# Crystals of space group P3m1 compared by elastic constant C33 and Young's modulus

Below are 17 crystals of space group P3m1. The elastic constant C33 and Young's modulus shown for them are MACE-MPA-0 results from MACE.

```
crystal      C33 (GPa)  Young's modulus (GPa)
ZrHfSnO6        289.05                    250
Al2In4PN5       203.95                    123
Zn5CuO6         187.30                     93
Ga8Sb3As3P2     129.28                     75
AlTlAsP         106.93                     62
Hg2TeSe          58.12                     35
AlIn3N4         255.25                    153
GaB2P3          273.84                    122
ZrTiVN3         382.35                    303
MgCd2Co3O6      176.41                     71
MgCd2CuO4       160.47                     58
TaSi4C5         442.59                    287
Al2GaB3Sb6      145.36                     71
Zr2NbSiC4       219.01                     93
Si3PbC4         369.36                    250
TiTaMoC3        555.43                    480
ScAlInN3        395.06                    279
```

In the table, TiTaMoC3 has the highest Young's modulus. That value is 480 GPa. At the other end sits Hg2TeSe, with 35 GPa. Now compare the elastic constant C33 with the Young's modulus. Crystals whose elastic constant C33 is higher mostly have a higher Young's modulus too. This is a tendency, not a strict rule. MgCd2CuO4 and Ga8Sb3As3P2 break the pattern. The elastic constant C33 of MgCd2CuO4 is higher: 160.47 GPa against 129.28 GPa. But its Young's modulus is lower: 58 GPa against 75 GPa. Take the 4 crystals that contain carbon as one group. Their Young's modulus averages 278 GPa. Everything else averages 130 GPa.